### Gap between filled and empty levels and defect formation energy of sulfur vacancies

This table holds gap between filled and empty levels and defect formation energy for 9 sulfur vacancies. The calculations used PBEsol as implemented in GPAW.

| crystal | crystal structure | defect | gap between filled and empty levels (eV) | defect formation energy (eV) |
|---|---|---|---|---|
| ZrSnSe2S2 | Cc | S vacancy (3-fold site), cell of 23 atoms | 0.00 | 1.3 |
| CdHgS2 | P3m1 | S vacancy (site 5 of 6), cell of 35 atoms | 0.43 | 2.2 |
| RuS2 | Pa-3 | S vacancy, cell of 23 atoms | 0.27 | 2.9 |
| MoS2 | – | S vacancy, sheet, cell of 35 atoms | 1.03 | 3.1 |
| Zn2TeS | P3m1 | S vacancy, cell of 35 atoms | 0.43 | 3.4 |
| Zn5Se2S3 | R3m | S vacancy (site 2 of 3), cell of 29 atoms | 1.44 | 3.8 |
| MgZn3S4 | P3m1 | S vacancy (site 1 of 4), cell of 31 atoms | 1.66 | 3.8 |
| Zn3SeS2 | P3m1 | S vacancy (site 2 of 4), cell of 35 atoms | 1.43 | 3.8 |
| Na6LiAgS4 | C2/m | S vacancy (next to 1 Li), cell of 23 atoms | 0.44 | 3.9 |

The largest gap between filled and empty levels is found for the S vacancy in MgZn3S4 (1.66 eV), the smallest gap between filled and empty levels for the S vacancy in ZrSnSe2S2 (0.00 eV). Where the gap between filled and empty levels is larger, the defect formation energy is usually higher too. Compare the S vacancy in Zn5Se2S3 and the S vacancy in Na6LiAgS4. The S vacancy in Zn5Se2S3 has a larger gap between filled and empty levels (1.44 eV, against 0.44 eV for the S vacancy in Na6LiAgS4), but a lower defect formation energy (3.8 eV, against 3.9 eV). The 4 crystals that contain zinc have a mean gap between filled and empty levels of 1.24 eV. For the others, the mean is 0.43 eV. We treat the defects as neutral. Atoms are exchanged with the pure elements.